The table that follows gathers 7 crystals that contain oxygen together with their volume per atom and effective hole mass. The values are not measured but calculated, with PBE+D3 as implemented in Quantum ESPRESSO 7.5. The mean atomic mass in the table is not a result of the calculations. It follows directly from the chemical formula.

| crystal | volume per atom (Å³) | hole mass (mₑ) | mean atomic mass (u) |
|---|---|---|---|
| CaCdC2O6 (R-3) | 12.16 | 2.1 | 27 |
| MgCO3 (R-3c) | 9.50 | 3.3 | 17 |
| ZnSnO2 (P4mm) | 16.94 | 1.2 | 54 |
| CaCO3 (R-3c) | 12.47 | 2.6 | 20 |
| ZnPb3O4 (P4mm) | 18.54 | 2.0 | 94 |
| HgO (Pnma) | 17.76 | 1.3 | 108 |
| BiPO4 (Cmcm) | 13.60 | 0.8 | 51 |

A higher mean atomic mass goes, in most cases, with a smaller effective hole mass. A counterexample: ZnPb3O4 (mean atomic mass 94 u, effective hole mass 2.0 mₑ) and BiPO4 (mean atomic mass 51 u, effective hole mass 0.8 mₑ). The mean atomic mass of ZnPb3O4 is higher, yet its effective hole mass is larger. Of the crystals in the table, MgCO3 has the largest effective hole mass, 3.3 mₑ, and BiPO4 the smallest, 0.8 mₑ. The 3 crystals that contain carbon have a mean effective hole mass of 2.7 mₑ, the others one of 1.3 mₑ.